# Table of band gap, effective electron mass and effective hole mass for crystals that contain tellurium

For 9 crystals that contain tellurium, we report the band gap, effective electron mass and effective hole mass as obtained from calculations with r2SCAN+D4, run in VASP 6.6.1. The calculations start from crystal structures that had previously been relaxed with r2SCAN+D3(BJ).

```
crystal      structure  band gap (eV)  electron mass (mₑ)  hole mass (mₑ)
BiTeBr            Pnma           1.48                 0.3             1.6
Na4SrTe2F2      P4/mmm           0.90                 0.4             1.0
Ga4Te2SeS           Cm           0.89                 0.2             0.4
Bi5SbTe8S           Cm           0.77                 0.2             0.4
Ga3InTe2SeS         Cm           0.67                 0.2             0.4
Bi5SbTe2S7          Cm           0.67                 0.2             0.5
Bi5SbTe9            Cm           0.66                 0.1             0.2
Bi3SbTe4S2          Cm           0.55                 0.1             0.2
BiSbTe3           P2/m           0.47                 0.1             0.1
```

Looking at the effective electron mass and the band gap side by side, the two tend to increase together: a larger effective electron mass mostly comes with a larger band gap. An example that runs the other way is Na4SrTe2F2, whose effective electron mass of 0.4 mₑ is larger than the 0.3 mₑ of BiTeBr, while its band gap, 0.90 eV, is smaller than the 1.48 eV found for BiTeBr.